### Calculated distance to the site's neighbours and change in volume per atom for point defects in crystals that contain platinum

The table below lists the distance to the site's neighbours and change in volume per atom of 11 point defects in crystals that contain platinum. All values were calculated with HISS in the unnamed plane-wave code.

```
crystal,crystal structure,defect,mean distance to neighbours (Å),change in volume (%)
SrPt2Si,P6_222,"La-doped, cell of 36 atoms",3.51,-0.125
Pt2Sn3,P6_3/mmc,4.17% Ga,2.97,-0.804
Pt2Ge,P-62m,"Au-doped, cell of 27 atoms",2.85,0.578
In2Pt,antifluorite,"Cd-doped, cell of 24 atoms",2.80,0.019
InPt7,Fm-3m,"Cd-doped, cell of 64 atoms",2.80,-0.084
TiPt3,Cu3Au type,"Sc-doped, cell of 32 atoms",2.80,0.574
VPt3,I4/mmm,6.67% Au,2.80,0.876
PdPt2,I4/mmm,"Ga-doped, cell of 27 atoms",2.73,-0.327
AlCuPt2,P4/mmm,"Zn-doped, cell of 32 atoms",2.71,0.073
Ti2PdPt9,P4/mmm,"Cu-doped, cell of 24 atoms",2.70,-0.672
Pt2Si,P-62m,5.56% Ge,2.54,0.419
```

It is natural to ask whether the distance to the site's neighbours and the change in volume per atom are linked. For the crystals in this table, there is no clear sign that they are. The distance to the site's neighbours spans a range from 2.54 Å for Pt2Si with 5.56% Ge up to 3.51 Å for La-doped SrPt2Si. These are the smallest and largest values in the table.